**Calculated electron affinity, ionisation energy and band gap for films with (001) faces**

The electron affinity, ionisation energy and band gap shown here were calculated for 11 films with (001) faces with VASP 6.6.1 at the PBE level. The calculations start from structures that had already been relaxed with PBEsol.

```
crystal          crystal structure                     film  electron affinity (eV)  ionisation energy (eV)  band gap (eV)
ZrGeO4(001)                 I4_1/a                    7.9 Å                    3.53                    7.48          3.954
HfTiO4(001)                   P2/c                    5.0 Å                    3.16                    6.01          2.850
ScNbO4(001)                   P2/c                    7.6 Å                    3.70                    6.48          2.785
MoPbO4(001)                 I4_1/a                   12.0 Å                    4.44                    6.96          2.525
LuVO4(001)                  I4_1/a                   11.0 Å                    4.83                    7.35          2.519
MgGeO3(001)                   C2/c                   10.2 Å                    3.82                    6.28          2.460
Al4GeO8(001)                  C2/m                   15.1 Å                    4.56                    6.62          2.051
Mg2Cd3O5(001)                    –  12 Å, Mg at the surface                    4.33                    4.93          0.605
Ge3Sn3S4O8(001)                  –    8 Å, S at the surface                    5.70                    6.22          0.515
RuP4(001)                      P-1                   18.6 Å                    4.63                    5.04          0.412
Hg2P3Cl(001)                  C2/c                   11.2 Å                    4.76                    5.10          0.344
```

Ge3Sn3S4O8(001) and HfTiO4(001) mark the two ends of the range in electron affinity, with 5.70 eV and 3.16 eV. A larger electron affinity tends to come with a smaller band gap.

Compare LuVO4(001) and Mg2Cd3O5(001). With 4.83 eV, the electron affinity of LuVO4(001) is larger than the 4.33 eV of Mg2Cd3O5(001), yet its band gap, 2.519 eV, is larger than 0.605 eV. LuVO4(001) and Hg2P3Cl(001) nearly match in electron affinity (4.83 eV and 4.76 eV), whereas their band gaps stand clearly apart at 2.519 eV and 0.344 eV.